**Crystals of space group Pc: mean nearest-neighbour distance and lattice parameter b**

Here are 7 crystals of space group Pc with their mean nearest-neighbour distance and lattice parameter b. Every value comes from a Stillinger-Weber calculation in LAMMPS 22 Jul 2025.

| crystal | mean nearest-neighbour distance (Å) | b (Å) |
|---|---|---|
| Cd3HgSe4 | 2.6209 | 8.57 |
| Zn2CdHgTe2Se2 | 2.5480 | 8.60 |
| ZnCd3Se4 | 2.5391 | 8.42 |
| Zn3Cd3Te2Se2S2 | 2.4845 | 8.36 |
| Zn2Cd2Hg2Se3S3 | 2.4684 | 8.24 |
| Zn2Cd4Se3S3 | 2.4639 | 8.23 |
| ZnCd2HgS4 | 2.4366 | 8.12 |

Looking at mean nearest-neighbour distance, the range runs from 2.4366 Å for ZnCd2HgS4 up to 2.6209 Å for Cd3HgSe4. A larger mean nearest-neighbour distance usually comes with a larger lattice parameter b here, with some exceptions. Cd3HgSe4 breaks this: its mean nearest-neighbour distance is larger than that of Zn2CdHgTe2Se2, 2.6209 Å against 2.5480 Å, yet its lattice parameter b is smaller, 8.57 Å against 8.60 Å.